## Mean nearest-neighbour distance, minimum optical phonon frequency and density of crystals of three elements

For 12 crystals of three elements, the mean nearest-neighbour distance, minimum optical phonon frequency and density given below were calculated with PET-OMat-S using UPET 0.3.1.

```
crystal          structure  mean nearest-neighbour distance (Å)  min. optical phonon at Γ (cm⁻¹)  density (g/cm³)
MnNi6Pt               Pmm2                               2.5179                            108.6             10.6
CeCo3Ag2            P6/mmm                               2.6673                            -49.3              8.8
Fe3PdB2               Fmm2                               2.2081                           -163.5              8.2
HgPb3Te4              R-3m                               3.2162                             15.1              8.2
Zr2TaSi2            P4/mbm                               2.5944                            100.1              7.9
MgGa6Co6            P6/mmm                               2.5050                             41.1              7.6
GaInN2                 R3m                               2.0166                            106.9              6.3
Ge4SnC3               P3m1                               1.9921                             58.2              5.7
Ga2SbAs                R3m                               2.5438                             49.2              5.2
MgSnO3    cubic perovskite                               2.1799                           -251.1              4.9
Sc3Ga5N8              P3m1                               1.9955                             45.8              4.8
Mg2As2O7              C2/m                               1.7778                            -97.8              3.8
```

A larger mean nearest-neighbour distance tends to go with a higher density. Although the mean nearest-neighbour distance of Ga2SbAs is larger than that of Fe3PdB2 (2.5438 Å against 2.2081 Å), its density is lower (5.2 g/cm³ against 8.2 g/cm³).

HgPb3Te4 and MnNi6Pt also depart from the tendency: HgPb3Te4 has the larger mean nearest-neighbour distance (3.2162 Å against 2.5179 Å), yet its density is lower (8.2 g/cm³ against 10.6 g/cm³). The mean nearest-neighbour distance of Fe3PdB2 (2.2081 Å) is close to that of MgSnO3 (2.1799 Å), while the density is 8.2 g/cm³ and 4.9 g/cm³ respectively. Averaged over the 3 crystals that contain magnesium, the density is 5.4 g/cm³, compared with 7.3 g/cm³ for the rest. Imaginary phonon frequencies are listed in the table as negative values. Their presence shows that the structure is unstable in the given form.